## Table: volume per atom and density for crystals of space group Pm-3m

Runs with PBEsol+D3(BJ) in VASP 6.6.1 give the volume per atom and density of 8 crystals of space group Pm-3m shown below. The calculations do not produce the mean atomic mass. The formula determines it.

```
crystal,mean atomic mass (u),volume per atom (Å³),density (g/cm³)
As,75,18.774,6.63
Ca3CS,33,21.839,2.50
Ca3SeC,42,22.344,3.14
Ca3TeC,52,23.234,3.71
Sr3BiN,97,26.663,6.05
Sr3BiP,101,35.459,4.71
Sr3SbAs,92,36.734,4.15
Sr3BiAs,109,37.318,4.87
```

The volume per atom is largest for Sr3BiAs, at 37.318 Å³, and smallest for As, at 18.774 Å³. Crystals with a higher mean atomic mass tend to have a larger volume per atom as well.

Exceptions exist, among them As and Ca3SeC. The mean atomic mass of As is higher (75 u versus 42 u), while its volume per atom is smaller (18.774 Å³ versus 22.344 Å³). Of the crystals listed, 4 contain strontium. Their mean volume per atom is 34.044 Å³, that of the others 21.548 Å³. Going down the group, each step increases the volume per atom: Sr3BiN 26.663 Å³, Sr3BiP 35.459 Å³, Sr3BiAs 37.318 Å³.